**Table of electron affinity, minimum direct gap and ionisation energy for films that contain arsenic**

The following 17 films that contain arsenic are shown with electron affinity, minimum direct gap and ionisation energy. The calculations used LDA and were run in Quantum ESPRESSO 7.5. All calculations start from structures relaxed with PBEsol.

| crystal | crystal structure | film | electron affinity (eV) | minimum direct gap (eV) | ionisation energy (eV) |
|---|---|---|---|---|---|
| Ga3SbAs2(10-10) | – | 10 Å, Sb at the surface | 4.18 | 0.3 | 4.3 |
| Al5As3P2(100) | I-4m2 | 5.9 Å | 5.36 | 0.5 | 5.6 |
| In2SbAs(110) | – | 9 Å, Sb at the surface | 4.11 | 0.5 | 4.6 |
| ZnGeAsP(11-20) | R3m | 7.8 Å | 4.91 | 0.7 | 5.3 |
| InAs(110) | – | 9 Å, As at the surface | 4.34 | 0.7 | 5.1 |
| GaIn4As4P(100) | I-4m2 | 8.4 Å | 4.32 | 0.8 | 5.1 |
| In2AsP(110) | – | 9 Å, P at the surface | 4.48 | 0.8 | 5.3 |
| GaIn2As3(11-20) | P3m1 | 8.4 Å | 4.27 | 0.8 | 5.1 |
| AlBAsN(11-20) | R3m | 9.8 Å | 4.25 | 0.9 | 4.9 |
| GaAs(10-10) | – | 10 Å, As at the surface | 4.25 | 0.9 | 5.1 |
| Al2Ga4Sb3As3(11-20) | – | 8 Å, Sb at the surface | 4.27 | 0.9 | 4.7 |
| Ga3As2P(10-10) | – | 10 Å, P at the surface | 4.40 | 1.0 | 5.4 |
| AlGa4As4P(100) | I-4m2 | 8.0 Å | 4.34 | 1.2 | 5.3 |
| Al5SbAs4(11-20) | R3m | 8.2 Å | 4.49 | 1.2 | 5.4 |
| AlGa2As3(11-20) | – | 8 Å, As at the surface | 4.33 | 1.3 | 5.3 |
| NaAsBrF5(001) | – | 8 Å, Br at the surface | 4.85 | 2.7 | 7.6 |
| NaAsF6(001) | – | 8 Å, F at the surface | 5.11 | 5.1 | 10.2 |

In general, the higher the ionisation energy, the larger the electron affinity. This does not hold for Ga3As2P(10-10) and ZnGeAsP(11-20). Ga3As2P(10-10) has the higher ionisation energy of the two, 5.4 eV against 5.3 eV. Its electron affinity of 4.40 eV is smaller than the 4.91 eV of ZnGeAsP(11-20). GaAs(10-10) against Al2Ga4Sb3As3(11-20) is a further exception. For GaAs(10-10) the ionisation energy is 5.1 eV, for Al2Ga4Sb3As3(11-20) it is 4.7 eV, so GaAs(10-10) has the higher ionisation energy. The electron affinity of GaAs(10-10) is 4.25 eV, which is smaller than 4.27 eV.